# Elastic constant C12 and Young's modulus of crystals that contain indium, a worked exercise

We begin with a table of 10 crystals that contain indium, giving the elastic constant C12 and Young's modulus of each as calculated with r2SCAN+D3(BJ) in the program GPAW.

```
crystal	C12 (GPa)	Young's modulus (GPa)
GaIn3Se4 (P3m1)	24.6	40.5
LiInS2 (I-42d)	33.6	46.5
GaInS2 (P-6m2)	30.8	49.3
AlInTe2 (P-6m2)	19.3	35.9
In2TeSe (P3m1)	20.7	36.5
Li3In (Fm-3m)	22.6	41.7
LaInTe3 (P3m1)	21.8	31.5
LiIn (CsCl type)	32.8	59.6
AlGaInP3 (P3m1)	52.5	116.5
AlGaInAs3 (P3m1)	48.3	96.7
```

As a general tendency, where the Young's modulus is higher, the elastic constant C12 is higher too. This does not hold for every pair. Although the Young's modulus of GaInS2 (49.3 GPa) is higher than that of LiInS2 (46.5 GPa), the elastic constant C12 of GaInS2 is lower: 30.8 GPa against 33.6 GPa. The highest Young's modulus in the table belongs to AlGaInP3, at 116.5 GPa, and the lowest to LaInTe3, at 31.5 GPa.